# Crystals that contain tungsten: volumes per atom

The following 15 crystals that contain tungsten are listed with their volumes per atom, as calculated with PBE+D3(BJ) in the program GPAW 26.7.0. The column for mean atomic mass is derived from the formula rather than from the calculations.

| crystal | mean atomic mass (u) | volume per atom (Å³) |
|---|---|---|
| W3MoS8 (Pmm2) | 75 | 17.368 |
| PtWSe2S2 (P-3m1) | 100 | 18.985 |
| NbWTe2S2 (P3m1) | 99 | 21.292 |
| WMoSeS3 (P3m1) | 76 | 17.896 |
| NbWTeS3 (P3m1) | 83 | 19.157 |
| WMoTe2S2 (P-6m2) | 100 | 20.389 |
| NbMnW2S8 (P3m1) | 64 | 17.259 |
| WMoP2Br2 (P-6m2) | 84 | 17.993 |
| W2MoSnS8 (P-6m2) | 70 | 18.400 |
| WMoTeSeS2 (P3m1) | 92 | 19.330 |
| WMo3Se5S3 (Pm) | 80 | 18.848 |
| VWAs2Cl2 (P-6m2) | 76 | 17.358 |
| WMoTe4 (P-6m2) | 132 | 24.022 |
| VWMo2S8 (P3m1) | 57 | 17.097 |
| ReWSeS3 (P3m1) | 91 | 17.644 |

There is a tendency for a higher mean atomic mass to go with a larger volume per atom. ReWSeS3 and W2MoSnS8 go against this tendency. The mean atomic mass of ReWSeS3 is higher (91 u against 70 u), while its volume per atom is smaller: 17.644 Å³ against 18.400 Å³. The volume per atom ranges from 17.097 Å³ for VWMo2S8 to 24.022 Å³ for WMoTe4.